## Calculated minimum direct gap, electron affinity and ionisation energy of films with (100) faces

The table lists the minimum direct gap, electron affinity and ionisation energy of 11 films with (100) faces, calculated with PBE in GPAW 26.7.0.

```
crystal         crystal structure                    film  minimum direct gap (eV)  electron affinity (eV)  ionisation energy (eV)
ZrTiO4(100)                  P2_1                   9.9 Å                      2.6                    4.66                     7.3
TiO2(100)                       –   9 Å, O at the surface                      2.4                    5.24                     7.7
Al2GaAs3(100)                Imm2                   6.1 Å                      0.7                    4.90                     5.3
Si2Ge(100)                   C2/m         5.9 Å, H-capped                      1.5                    3.36                     4.9
Al2InP3(100)               Cmc2_1                   6.0 Å                      1.7                    4.48                     5.8
MgZnO2(100)                Pmn2_1                   5.0 Å                      2.3                    3.47                     5.7
Y2ScInN4(100)               I-4m2                   9.6 Å                      1.1                    2.52                     3.6
ZrHfO4(100)                  Cmmm                   6.9 Å                      3.9                    3.38                     7.3
Hg5Te3Se2(100)                 C2                  20.5 Å                      0.2                    5.16                     5.4
LiBeAs(100)                     –  9 Å, Li at the surface                      1.4                    3.14                     4.2
SiGe(100)                    Pmma         7.9 Å, H-capped                      1.3                    3.33                     4.6
```

At the top of the minimum direct gap scale stands ZrHfO4(100) with 3.9 eV, at the bottom Hg5Te3Se2(100) with 0.2 eV. Crystals with a higher ionisation energy tend to have a larger minimum direct gap as well. Hg5Te3Se2(100) is an exception: its ionisation energy is higher than that of LiBeAs(100) (5.4 eV against 4.2 eV), yet its minimum direct gap is smaller (0.2 eV against 1.4 eV). Splitting the table into the 4 crystals that contain oxygen and the rest gives a mean minimum direct gap of 2.8 eV for the first group and 1.1 eV for the second.